Using GPAW with PBEsol, we computed the maximum zone-centre phonon frequency without LO shift and Debye temperature of 13 crystals that contain calcium. The table summarizes the results.

```
crystal            structure  max. phonon at Γ, no LO shift (cm⁻¹)  elastic Debye temperature (K)
CaCl2               fluorite                                195.28                         282.18
CaAuSb          half-Heusler                                198.43                         226.47
CaTiO3      cubic perovskite                                589.80                         776.51
CaMgSi2O6                R-3                                792.06                         723.92
CaMgTe2                 P3m1                                244.33                         116.14
Ca3PbO                 Pm-3m                                286.79                         355.90
Ca3SnO                 Pm-3m                                297.47                         419.44
Ca2NbAlO6              Fm-3m                                890.38                         735.56
CaMoSe4               I4_1/a                                335.15                         143.44
CaAl2            cubic Laves                                359.39                         506.43
CaLi4MgSi2               R3m                                406.89                         411.85
CaAlAsO               P6_3mc                                771.42                         432.22
CaSn3             Cu3Au type                                184.95                         218.15
```

Broadly, a higher maximum zone-centre phonon frequency without LO shift goes with a higher Debye temperature in this set. CaMoSe4 runs against this trend: its maximum zone-centre phonon frequency without LO shift is higher than that of CaCl2 (335.15 cm⁻¹ against 195.28 cm⁻¹), yet its Debye temperature, at 143.44 K, is lower than the 282.18 K of CaCl2.